# Films that contain rhenium: surface energy, work function and density of states near the Fermi level

For 11 films that contain rhenium, the surface energy, work function and density of states near the Fermi level below were calculated with PBEsol using VASP.

\begin{tabular}{lrrrrr}
\hline
crystal & crystal structure & film & surface energy (J/m²) & work function (eV) & DOS within 0.2 eV of the Fermi level (states/eV per atom) \\
\hline
ReMoTe2S2(110) & Imm2 & 5.0 Å & 0.63 & 4.8 & 0.468 \\
ReSb4(010) & P-1 & 6.5 Å & 0.56 & 4.3 & 0.551 \\
ReTe2(001) & Pa-3 & 9.8 Å & 0.67 & 4.6 & 0.576 \\
ReSi(001) & P2\_13 & 9.5 Å & 2.69 & 4.6 & 0.601 \\
Re2Si(110) & I4/mmm & 10.3 Å & 2.85 & 4.7 & 0.629 \\
Re2N(10-10) & P6\_3/mmc & 7.4 Å & 3.08 & 5.4 & 0.648 \\
RuRe3(100) & Imm2 & 6.8 Å & 3.74 & 4.6 & 0.705 \\
CoReB(100) & Pnma & 11.1 Å & 3.81 & 5.4 & 0.781 \\
Re3N(11-20) & P-6m2 & 7.0 Å & 4.07 & 4.8 & 0.784 \\
ReW3(0001) & R-3m & 5.4 Å & 3.65 & 4.4 & 0.843 \\
CoReSi2(001) & P2\_1 & 4.7 Å & 2.79 & 4.6 & 1.134 \\
\hline
\end{tabular}

Of these crystals, CoReSi2(001) has the highest density of states near the Fermi level, at 1.134 states/eV per atom, and ReMoTe2S2(110) the lowest density of states near the Fermi level, at 0.468 states/eV per atom. A higher surface energy tends to go with a higher density of states near the Fermi level. RuRe3(100) and CoReSi2(001) run against the tendency. RuRe3(100) has the higher surface energy, 3.74 J/m² against 2.79 J/m², yet the lower density of states near the Fermi level, 0.705 states/eV per atom against 1.134 states/eV per atom. Likewise, the surface energy of CoReB(100) is higher than that of ReW3(0001) (3.81 J/m² against 3.65 J/m²), while its density of states near the Fermi level is lower (0.781 states/eV per atom against 0.843 states/eV per atom).